**Table of density of states near the Fermi level, change in volume per atom and distance to the site's neighbours for cadmium-doped crystals**

Density of states near the Fermi level, change in volume per atom and distance to the site's neighbours were calculated for 10 cadmium-doped crystals with r2SCAN in the unnamed plane-wave code and are collected below.

| crystal | crystal structure | defect | DOS within 0.4 eV of the Fermi level (states/eV per atom) | change in volume (%) | mean distance to neighbours (Å) |
|---|---|---|---|---|---|
| Mg3Sc2Ru | P4/mmm | Cd-doped, cell of 54 atoms | 0.416 | -0.378 | 3.121 |
| MoP | WC type | Cd-doped, cell of 36 atoms | 0.367 | 1.888 | 2.591 |
| TaZnB4 | Pmmm | Cd-doped, cell of 24 atoms | 0.171 | 2.546 | 2.504 |
| Zr2Au | I4/mmm | Cd-doped, cell of 27 atoms | 0.635 | 0.600 | 3.075 |
| AlAs | NiAs type | Cd-doped, cell of 48 atoms | 0.237 | 1.240 | 2.756 |
| ScGaInSb3 | I4mm | Cd-doped, cell of 30 atoms | 0.425 | -0.473 | 3.010 |
| NaAg2 | P6/mmm | Cd-doped, cell of 27 atoms | 0.261 | 0.811 | 3.047 |
| InAg6Sn | P4/mmm | Cd-doped, cell of 32 atoms | 0.289 | -0.303 | 2.958 |
| InRh | CsCl type | Cd-doped, cell of 32 atoms | 0.448 | -0.150 | 2.807 |
| Cu6PtAs | Fm-3m | Cd-doped, cell of 32 atoms | 0.355 | 1.127 | 2.659 |

The largest distance to the site's neighbours belongs to Cd-doped Mg3Sc2Ru (3.121 Å) and the smallest to Cd-doped TaZnB4 (2.504 Å). Crystals with a larger change in volume per atom mostly have a smaller distance to the site's neighbours. Exception: Cd-doped Zr2Au has the larger change in volume per atom (0.600 % vs -0.473 % for Cd-doped ScGaInSb3), but its distance to the site's neighbours is larger (3.075 Å vs 3.010 Å).